The table covers 13 films with (11-20) faces that contain titanium. Its columns give the density of states near the Fermi level, mean nearest-neighbour distance and work function, as calculated with PBEsol in GPAW.

| crystal | crystal structure | film | DOS within 0.2 eV of the Fermi level (states/eV per atom) | mean nearest-neighbour distance (Å) | work function (eV) |
|---|---|---|---|---|---|
| Ti(11-20) | hcp | 4.3 Å | 1.82 | 2.70 | 3.43 |
| TiCu(11-20) | WC type | 5.3 Å | 1.30 | 2.46 | 3.35 |
| Ti2SiGe(11-20) | P-6m2 | 7.0 Å | 1.07 | 2.44 | 3.47 |
| TiTaC(11-20) | R3m | 4.6 Å | 1.00 | 2.05 | 3.48 |
| Ti3Ni2(11-20) | – | 7 Å, Ni at the surface | 1.00 | 2.37 | 4.58 |
| TiS(11-20) | WC type | 8.1 Å | 0.93 | 2.41 | 3.68 |
| TiNb4AlC2(11-20) | P-6m2 | 7.7 Å | 0.77 | 2.28 | 3.53 |
| TiO(11-20) | – | 8 Å, Ti at the surface | 0.76 | 2.07 | 3.82 |
| TiP(11-20) | P6_3/mmc | 6.9 Å | 0.68 | 2.37 | 4.40 |
| TiTaC2(11-20) | R-3m | 6.2 Å | 0.60 | 2.08 | 4.12 |
| Ti2CO(11-20) | R-3m | 7.5 Å | 0.47 | 2.04 | 3.26 |
| Zr3Ti2B10(11-20) | – | 8 Å, Ti at the surface | 0.46 | 1.97 | 4.61 |
| TiMoC2(11-20) | R-3m | 9.1 Å | 0.42 | 2.09 | 4.15 |

The density of states near the Fermi level and the mean nearest-neighbour distance tend to rise together. A higher density of states near the Fermi level usually goes with a larger mean nearest-neighbour distance. The tendency does not hold for TiTaC(11-20) and TiP(11-20). The density of states near the Fermi level of TiTaC(11-20) is higher: 1.00 states/eV per atom against 0.68 states/eV per atom. But its mean nearest-neighbour distance is smaller: 2.05 Å against 2.37 Å. The mean nearest-neighbour distance of Ti(11-20) is 2.70 Å. This is the largest value in the table. The mean nearest-neighbour distance of Zr3Ti2B10(11-20) is the smallest, at 1.97 Å.